Minimum direct gap and effective hole mass of crystals that contain tin

Listed here are 7 crystals that contain tin with their minimum direct gap and effective hole mass. The values come from calculations with vdW-DF-C09, run in SIESTA 5.4.2. Structural relaxation preceded these calculations and was done with r2SCAN. Unlike the other columns, the mean atomic mass requires no calculation beyond the formula.

```json
[
  {"crystal": "TiSnPb2O6", "structure": "R3m", "mean atomic mass (u)": 67.7, "minimum direct gap (eV)": 2.613, "hole mass (mₑ)": 0.8},
  {"crystal": "ScTaSn2O6", "structure": "Fm-3m", "mean atomic mass (u)": 55.9, "minimum direct gap (eV)": 1.839, "hole mass (mₑ)": 0.4},
  {"crystal": "SiGe2SnO8", "structure": "Imm2", "mean atomic mass (u)": 35.0, "minimum direct gap (eV)": 1.655, "hole mass (mₑ)": 1.3},
  {"crystal": "HfSn3O8", "structure": "Pmmm", "mean atomic mass (u)": 55.2, "minimum direct gap (eV)": 1.413, "hole mass (mₑ)": 1.6},
  {"crystal": "LaTaSn2O6", "structure": "Fm-3m", "mean atomic mass (u)": 65.3, "minimum direct gap (eV)": 1.230, "hole mass (mₑ)": 0.4},
  {"crystal": "Ti2SiSnO8", "structure": "Pmmm", "mean atomic mass (u)": 30.9, "minimum direct gap (eV)": 1.210, "hole mass (mₑ)": 1.9},
  {"crystal": "GeSn3O8", "structure": "Immm", "mean atomic mass (u)": 46.4, "minimum direct gap (eV)": 0.715, "hole mass (mₑ)": 1.4}
]
```

ScTaSn2O6 and HfSn3O8 have nearly the same mean atomic mass, 55.9 u and 55.2 u, but clearly different effective hole masses, 0.4 mₑ and 1.6 mₑ. The mean atomic mass and the effective hole mass mostly move in opposite directions in this table. Against the trend, HfSn3O8 combines a higher mean atomic mass than SiGe2SnO8 (55.2 u versus 35.0 u) with a larger effective hole mass (1.6 mₑ versus 1.3 mₑ).